The table below lists outward shift of the neighbours, density of states near the Fermi level and maximum shift of a host atom for 9 point defects in crystals that contain hafnium, calculated with r2SCAN in VASP.

| crystal | crystal structure | defect | mean outward shift of neighbours (Å) | DOS within 0.4 eV of the Fermi level (states/eV per atom) | max. shift of a host atom (Å) |
|---|---|---|---|---|---|
| ZrHfCN | R3m | Hf vacancy, cell of 27 atoms | 0.14 | 0.16 | 0.2 |
| Hf2TiC3 | P-3m1 | C vacancy (next to 6 Hf), cell of 23 atoms | 0.06 | 0.20 | 0.1 |
| Zr2HfAlC4 | Pmmm | C vacancy (next to 2 Al, 2 Hf and 2 Zr), cell of 31 atoms | 0.17 | 0.21 | 0.2 |
| HfTaC2 | R-3m | C vacancy (next to 6 Hf), cell of 31 atoms | 0.06 | 0.26 | 0.1 |
| HfTiC2 | R-3m | Hf vacancy, cell of 27 atoms | 0.08 | 0.27 | 0.1 |
| HfTaNbC3 | P3m1 | C vacancy (next to 3 Hf and 3 Ta), cell of 23 atoms | 0.06 | 0.30 | 0.1 |
| HfTaCN | R3m | N vacancy, cell of 27 atoms | 0.03 | 0.31 | 0.0 |
| Hf5Si2C3 | R-3m | C vacancy (site 2 of 2), cell of 29 atoms | 0.11 | 0.35 | 0.3 |
| Zr2HfTiN4 | P4/mmm | Zr vacancy, cell of 31 atoms | 0.03 | 0.36 | 0.1 |

For the 3 entries that contain tantalum, the mean outward shift of the neighbours is 0.05 Å. The remaining entries give 0.10 Å. There is a tendency for maximum shift of a host atom and outward shift of the neighbours to go up together, with some exceptions. Compare the C vacancy in Hf5Si2C3 and the C vacancy in Zr2HfAlC4: maximum shift of a host atom 0.3 Å and 0.2 Å, outward shift of the neighbours 0.11 Å and 0.17 Å. Here the crystal with the larger maximum shift of a host atom has the smaller outward shift of the neighbours, against the trend.